## Crystals of space group R3 that contain oxygen: band gaps

Table entries give the band gaps for 18 crystals of space group R3 that contain oxygen. These values come from WC calculations carried out in FLEUR MaX-R8.1. Structural relaxation preceded these calculations and was done with PBE. The mean atomic mass is determined by the formula and does not depend on the calculations.

<table>
<tr><th>crystal</th><th>mean atomic mass (u)</th><th>band gap (eV)</th></tr>
<tr><td>Ti2AlCuO6</td><td>28.23</td><td>1.0</td></tr>
<tr><td>NaLiTaNbO6</td><td>39.98</td><td>3.2</td></tr>
<tr><td>Al2GaInO6</td><td>33.45</td><td>2.8</td></tr>
<tr><td>Li2TaNbO6</td><td>38.37</td><td>3.5</td></tr>
<tr><td>Ga3InO6</td><td>42.00</td><td>1.8</td></tr>
<tr><td>Lu2AlGaO6</td><td>54.26</td><td>3.2</td></tr>
<tr><td>ScIn3O6</td><td>48.54</td><td>1.9</td></tr>
<tr><td>MgHf2CdO6</td><td>58.97</td><td>3.3</td></tr>
<tr><td>Li2BiSbO6</td><td>44.06</td><td>1.6</td></tr>
<tr><td>MgZnSi2O6</td><td>24.18</td><td>4.3</td></tr>
<tr><td>ScAlBi2O6</td><td>58.59</td><td>1.8</td></tr>
<tr><td>AlGa3O6</td><td>33.21</td><td>3.0</td></tr>
<tr><td>MgZnSn2O6</td><td>42.31</td><td>1.8</td></tr>
<tr><td>AlGaIn2O6</td><td>42.23</td><td>1.8</td></tr>
<tr><td>GaIn2BiO6</td><td>60.43</td><td>2.0</td></tr>
<tr><td>Li2NbOsO6</td><td>39.30</td><td>0.0</td></tr>
<tr><td>HfTiAlCuO6</td><td>41.29</td><td>1.1</td></tr>
<tr><td>Cd2GeSnO6</td><td>51.22</td><td>0.6</td></tr>
</table>

Knowing the mean atomic mass of a crystal in this table says little about its band gap.

Band gaps calculated with WC are usually smaller than measured ones.